# Crystals that contain zirconium: maximum zone-centre phonon frequency without LO shift, shear modulus, formation energy and minimum direct gap

The table below lists the maximum zone-centre phonon frequency without LO shift, shear modulus, formation energy and minimum direct gap of 9 crystals that contain zirconium, all calculated with PBEsol in the unnamed code.

| crystal | max. phonon at Γ, no LO shift (cm⁻¹) | shear modulus (GPa) | formation energy (eV/atom) | minimum direct gap (eV) |
|---|---|---|---|---|
| ZrTi2Pb3O9 (Pmm2) | 716 | 42 | −2.42 | 2.294 |
| ZrTi2Pb3O9 (Pm) | 809 | 36 | −2.42 | 2.247 |
| ZrGeO4 (C2/m) | 898 | 29 | −2.52 | 3.759 |
| Ba2ZrGeO6 (Amm2) | 714 | 80 | −2.82 | 2.479 |
| CaZrTiPbO6 (Pmm2) | 790 | 38 | −2.84 | 3.004 |
| ZrSiO4 (F-43m) | 1045 | 20 | −3.03 | 5.029 |
| Ba3ZrTi2O9 (P-3m1) | 771 | 108 | −3.27 | 2.294 |
| ZrO2 (I4_1/amd) | 613 | 38 | −3.47 | 4.111 |
| ZrHfO4 (P2_1/c) | 778 | 99 | −3.48 | 3.707 |

The table spans maximum zone-centre phonon frequency without LO shift values from 613 cm⁻¹ for ZrO2 up to 1045 cm⁻¹ for ZrSiO4. There is a general tendency for the maximum zone-centre phonon frequency without LO shift to be lower in crystals whose shear modulus is higher. Counterexample: ZrHfO4, shear modulus 99 GPa, maximum zone-centre phonon frequency without LO shift 778 cm⁻¹, against ZrO2, shear modulus 38 GPa, maximum zone-centre phonon frequency without LO shift 613 cm⁻¹. The shear modulus is higher for ZrHfO4, the maximum zone-centre phonon frequency without LO shift higher.